Crystals of space group R-3m compared by band gaps

Here we compare 8 crystals of space group R-3m by their band gaps. The values are not measured but calculated, with GLLB-SC in GPAW. Before these calculations, the structures were relaxed with r2SCAN+D3(BJ). The mean atomic mass is not a result of the calculations. It follows directly from the chemical formula.

| crystal | band gap (eV) | mean atomic mass (u) |
|---|---|---|
| Bi2S3 | 1.614 | 102.8 |
| Bi2TeSe2 | 1.475 | 140.7 |
| Zn3CdCl8 | 6.510 | 49.3 |
| Bi2TeS2 | 2.279 | 121.9 |
| B4PN3 | 4.500 | 14.5 |
| CdCl2 | 5.991 | 61.1 |
| CdBr2 | 4.751 | 90.7 |
| MgCl2 | 9.494 | 31.7 |

As a rule, though not always, the crystals whose band gap is larger are those whose mean atomic mass is lower. The tendency has exceptions. One is Zn3CdCl8, which has a larger band gap than B4PN3 (6.510 eV against 4.500 eV) but a mean atomic mass of 49.3 u, higher than the 14.5 u of B4PN3. The mean band gap is 1.789 eV for the 3 crystals that contain bismuth and 6.249 eV for the rest of the table. The band gap ranges from 1.475 eV for Bi2TeSe2 to 9.494 eV for MgCl2.